**Calculated outward shift of the neighbours and maximum gap near the Fermi level of point defects in crystals that contain germanium**

For 12 point defects in crystals that contain germanium, the outward shift of the neighbours and maximum gap near the Fermi level were calculated with r2SCAN, using VASP 6.6.1, and are collected in the table that follows.

| crystal | crystal structure | defect | mean outward shift of neighbours (Å) | max. gap near the Fermi level (eV) |
|---|---|---|---|---|
| Hf2NiPtGe2 | P-4m2 | Pt-on-Hf antisite, cell of 24 atoms | 0.00 | 0.46 |
| Ge4Te3Se | Cm | Se-on-Te antisite (site 1 of 2), cell of 24 atoms | −0.06 | 0.48 |
| GeSn3O8 | R-3 | Sn vacancy, cell of 23 atoms | 0.12 | 0.78 |
| SiGe2 | Pmn2_1 | Si-on-Ge antisite (next to 4 Ge), cell of 24 atoms | −0.04 | 0.82 |
| ZnGeP2 | I-42d | P-on-Ge antisite, cell of 32 atoms | −0.04 | 1.02 |
| HfSi3Ge2N8 | C2 | Si vacancy (site 1 of 2), cell of 27 atoms | −0.45 | 1.34 |
| SiGe2Sn3N8 | Imm2 | Sn-on-Ge antisite, cell of 28 atoms | 0.10 | 1.42 |
| GeSnO4 | Pnc2 | Ge vacancy, cell of 23 atoms | 0.09 | 1.44 |
| ZrSi3GeSnN8 | R3m | Ge-on-Si antisite, cell of 28 atoms | 0.06 | 1.51 |
| SiGeSnN4 | Pm | Ge-on-Si antisite (site 1 of 2), cell of 28 atoms | 0.08 | 2.15 |
| Mg2TiGeO6 | R3 | Ge-on-Mg antisite (site 2 of 2), cell of 40 atoms | 0.09 | 2.28 |
| ZrTi2GeO8 | Pm | Ge-on-Ti antisite (site 2 of 2), cell of 24 atoms | −0.06 | 3.62 |

No consistent connection between the maximum gap near the Fermi level and the outward shift of the neighbours can be discerned in these data. If we separate the 5 crystals that contain tin from the rest, we find a mean outward shift of the neighbours of 0.09 Å for them and of −0.08 Å for the others. The largest outward shift of the neighbours in the table belongs to the Sn vacancy in GeSn3O8 (0.12 Å), the smallest to the Si vacancy in HfSi3Ge2N8 (−0.45 Å).